We calculated the transverse speed of sound, shear modulus, elastic constant C11 and Poisson's ratio of 12 crystals that contain tin with PET-OMat-S, using UPET 0.3.1, and collected the results in the table.

```
crystal	structure	transverse speed of sound (km/s)	shear modulus (GPa)	C11 (GPa)	Poisson's ratio
Si3SnC4	P-43m	5.82	149.49	323.1	0.1741
CoSnO3	R3c	3.36	72.56	279.0	0.3090
Pt3Sn	Cu3Au type	1.77	54.97	252.6	0.3709
LaFe3Sn2	P6/mmm	2.48	48.03	150.2	0.2394
Mn2ReSn	Heusler	1.81	40.16	252.1	0.4161
Ag5Sn	R32	1.49	21.42	103.1	0.3727
CuAgSn	half-Heusler	1.57	19.96	102.3	0.3819
CaSn2Pb	P4/mmm	1.64	19.02	62.2	0.3033
CdCuAgSnSe4	I-4	1.70	15.92	61.5	0.3521
YPtSn	half-Heusler	1.29	14.99	118.4	0.4156
CsSnBrCl2	P4/mmm	1.59	8.97	47.1	0.3099
SnSe	P4_2/mmc	1.16	7.12	36.2	0.3950
```

- In most cases a crystal with a higher elastic constant C11 than another also has a higher shear modulus.
- Not every pair follows this. For YPtSn and CuAgSn the elastic constant C11 is 118.4 GPa and 102.3 GPa, and the shear modulus is 14.99 GPa and 19.96 GPa, so YPtSn has the higher elastic constant C11 but the lower shear modulus.
- The highest elastic constant C11 in the table belongs to Si3SnC4 (323.1 GPa), the lowest to SnSe (36.2 GPa).